**Films with (001) faces that contain nitrogen: mean nearest-neighbour distance and minimum direct gap**

Listed here are 12 films with (001) faces that contain nitrogen together with their mean nearest-neighbour distance and minimum direct gap, each obtained from an r2SCAN calculation in VASP.

| crystal | crystal structure | film | mean nearest-neighbour distance (Å) | minimum direct gap (eV) |
|---|---|---|---|---|
| YN(001) | rock salt | 7.4 Å | 2.37 | 0.8 |
| YSc4N5(001) | I4/m | 6.8 Å | 2.22 | 0.6 |
| Sc2AlN3(001) | C2/m | 17.7 Å | 2.08 | 1.3 |
| Hf2N2O(001) | C2/c | 9.6 Å | 2.03 | 1.2 |
| InAlN2(001) | – | 8 Å, In at the surface | 2.02 | 1.8 |
| ScAlN2(001) | – | 8 Å, Sc at the surface | 2.02 | 0.7 |
| GaAlN2(001) | – | 8 Å, Ga at the surface | 2.02 | 3.3 |
| AlN(001) | rock salt | 6.1 Å | 2.00 | 3.7 |
| TaNO(001) | P2_1/c | 7.7 Å | 1.94 | 2.3 |
| YWN3(001) | C2/c | 11.6 Å | 1.93 | 2.0 |
| HfMoN2O2(001) | C2/m | 13.0 Å | 1.88 | 1.6 |
| SiN2(001) | Pa-3 | 6.7 Å | 1.60 | 3.8 |

The largest mean nearest-neighbour distance in the set belongs to YN(001) (2.37 Å), and the smallest belongs to SiN2(001) (1.60 Å). As a rule, though with exceptions, a crystal whose mean nearest-neighbour distance is larger has a smaller minimum direct gap. Not every pair follows it, however. For GaAlN2(001) the mean nearest-neighbour distance is 2.02 Å and for HfMoN2O2(001) it is 1.88 Å, so GaAlN2(001) has the larger mean nearest-neighbour distance, but its minimum direct gap of 3.3 eV is larger than the 1.6 eV found for HfMoN2O2(001). A similar exception holds for Sc2AlN3(001) compared with ScAlN2(001): with 2.08 Å against 2.02 Å, Sc2AlN3(001) has the larger mean nearest-neighbour distance, but its minimum direct gap is larger, at 1.3 eV as opposed to 0.7 eV for ScAlN2(001).